## Worked example: mean nearest-neighbour distance, density of states near the Fermi level and Fermi velocity of crystals that contain copper

For 8 crystals that contain copper, the mean nearest-neighbour distance, density of states near the Fermi level and Fermi velocity are given in the following table. The values were obtained from calculations with rSCAN in VASP 6.6.1. The mean atomic mass is not calculated in the same way as the other columns. It is obtained from the formula alone.

| crystal | structure | mean atomic mass (u) | mean nearest-neighbour distance (Å) | DOS within 0.2 eV of the Fermi level (states/eV per atom) | mean Fermi velocity (×10⁵ m/s) |
|---|---|---|---|---|---|
| AlNiCuMo | Pmmm | 61.3 | 2.61 | 0.96 | 2.696 |
| AlCuIrRu | P4mm | 96.0 | 2.53 | 0.80 | 2.863 |
| VCu | CsCl type | 57.2 | 2.54 | 0.79 | 2.235 |
| CuO | rock salt | 39.8 | 2.09 | 0.72 | 4.702 |
| Cu3Rh | Cmmm | 73.4 | 2.57 | 0.68 | 4.047 |
| CuPtIrRu | P4mm | 138.0 | 2.64 | 0.64 | 4.935 |
| Al2Cu | antifluorite | 39.2 | 2.48 | 0.27 | 11.881 |
| Cu3Au | Cu3Au type | 96.9 | 2.64 | 0.25 | 9.177 |

In general, the density of states near the Fermi level tends to be lower where the Fermi velocity is higher. This is a tendency, not a strict rule. The trend does not hold everywhere. Compared with VCu, AlNiCuMo has a higher Fermi velocity (2.696 ×10⁵ m/s against 2.235 ×10⁵ m/s), but its density of states near the Fermi level is higher (0.96 states/eV per atom against 0.79 states/eV per atom).